### Elastic constant C12, Debye temperature and maximum zone-centre phonon frequency without LO shift of crystals of space group P3m1

This report covers 11 crystals of space group P3m1. Their elastic constant C12, Debye temperature and maximum zone-centre phonon frequency without LO shift were obtained from PET-OMat-S calculations carried out with UPET.

```
crystal	C12 (GPa)	elastic Debye temperature (K)	max. phonon at Γ, no LO shift (cm⁻¹)
CoNi2Mo2Si4	144.9	401	369.96
Al5GaSb3As3	33.5	309	358.33
HfMoCN	165.2	591	727.78
Cd3HgTe2Se2	31.0	159	174.46
InAu2SnSb	63.0	70	128.99
VSi3C4	109.2	863	834.25
AlGaSbAs	36.6	292	312.37
MgCdCu2O4	92.1	316	564.25
Zn2CdHgS4	43.5	245	314.63
ZrHf2CN2	126.7	529	598.06
TiCo6Si3Sn3	95.3	430	381.03
```

If you compare two crystals from the table, the one with the higher elastic constant C12 usually also has the higher Debye temperature. The tendency does not hold for InAu2SnSb and Al5GaSb3As3. The elastic constant C12 of InAu2SnSb is higher, 63.0 GPa compared with 33.5 GPa, but its Debye temperature, 70 K, is lower than that of Al5GaSb3As3, 309 K. The highest elastic constant C12 belongs to HfMoCN (165.2 GPa), the lowest elastic constant C12 to Cd3HgTe2Se2 (31.0 GPa). Of the crystals in the table, 3 contain carbon. Their mean elastic constant C12 is 133.7 GPa, while the others have a mean of 67.5 GPa.